**Table of gap between filled and empty levels and substitution energy for selenium-doped crystals that contain sulfur**

This entry recorded the gap between filled and empty levels and substitution energy of 9 selenium-doped crystals that contain sulfur. All values were calculated at the PBE level with VASP.

| crystal | crystal structure | defect | gap between filled and empty levels (eV) | substitution energy (eV) |
|---|---|---|---|---|
| Li2CdSnS4 | Pmn2_1 | Se-doped, cell of 32 atoms | 1.832 | 0.167 |
| TaCu3S4 | P-43m | Se-doped, cell of 32 atoms | 1.881 | 0.199 |
| ZnS | wurtzite | Se-doped, cell of 36 atoms | 2.006 | 0.267 |
| Cu3BiS3 | P2_12_12_1 | Se-doped, cell of 28 atoms | 0.645 | 0.130 |
| NaS2 | I-42d | Se-doped, cell of 24 atoms | 1.925 | 0.085 |
| CdHgS2 | P3m1 | Se-doped, cell of 36 atoms | 0.145 | −0.057 |
| V2SiS2N2 | P-6m2 | Se-doped, −2.4% biaxial strain in the (0001) plane, cell of 28 atoms | 0.000 | 7.910 |
| S | P3_121 | Se-doped, cell of 27 atoms | 2.405 | 0.098 |
| PdS | P4_2/m | Se-doped, cell of 32 atoms | 0.000 | 0.158 |

The substitution energy of a crystal here gave no useful indication of its gap between filled and empty levels. Defect energies were calculated for neutral defects, with atoms exchanged with the pure elements.